**Calculated defect formation energy and density of states near the Fermi level of hafnium vacancies in crystals that contain sulfur**

Using VASP, I obtained the defect formation energy and density of states near the Fermi level of 9 hafnium vacancies in crystals that contain sulfur at the PBE+D3(BJ) level. These calculated values are listed in the table.

| crystal | crystal structure | defect | defect formation energy (eV) | DOS within 0.4 eV of the Fermi level (states/eV per atom) |
|---|---|---|---|---|
| HfTeS | P3m1 | Hf vacancy, cell of 26 atoms | 4.548 | 0.27 |
| Hf4Te3Se3S2 | P3m1 | Hf vacancy (site 4 of 4), cell of 35 atoms | 4.666 | 0.18 |
| ZrHfTe2S2 | Pm | Hf vacancy (site 2 of 2), cell of 23 atoms | 4.736 | 0.31 |
| HfSeS | P-6m2 | Hf vacancy (next to 6 Se), cell of 23 atoms | 5.127 | 0.30 |
| HfPtSe3S | P3m1 | Hf vacancy, cell of 23 atoms | 6.535 | 0.30 |
| Hf2TeSe2S | P3m1 | Hf vacancy (next to 3 S and 3 Se), cell of 23 atoms | 6.556 | 0.32 |
| HfNbS4 | P-3m1 | Hf vacancy, cell of 23 atoms | 8.514 | 0.65 |
| Hf3NbS8 | P2/m | Hf vacancy (site 1 of 3), cell of 23 atoms | 8.810 | 0.56 |
| HfNbSnS6 | P3m1 | Hf vacancy, cell of 35 atoms | 8.988 | 0.49 |

In this set, the defect formation energy is highest for the Hf vacancy in HfNbSnS6 and lowest for the Hf vacancy in HfTeS, at 8.988 eV and 4.548 eV respectively. On the whole, the density of states near the Fermi level rises with the defect formation energy: where the defect formation energy is higher, the density of states near the Fermi level is mostly higher too.

An exception is the Hf vacancy in HfNbSnS6: its defect formation energy of 8.988 eV is higher than that of the Hf vacancy in HfNbS4 (8.514 eV), but its density of states near the Fermi level is lower, 0.49 states/eV per atom compared with 0.65 states/eV per atom. Of the crystals in the table, 3 contain niobium. Their defect formation energy averages 8.771 eV, against 5.361 eV for all others.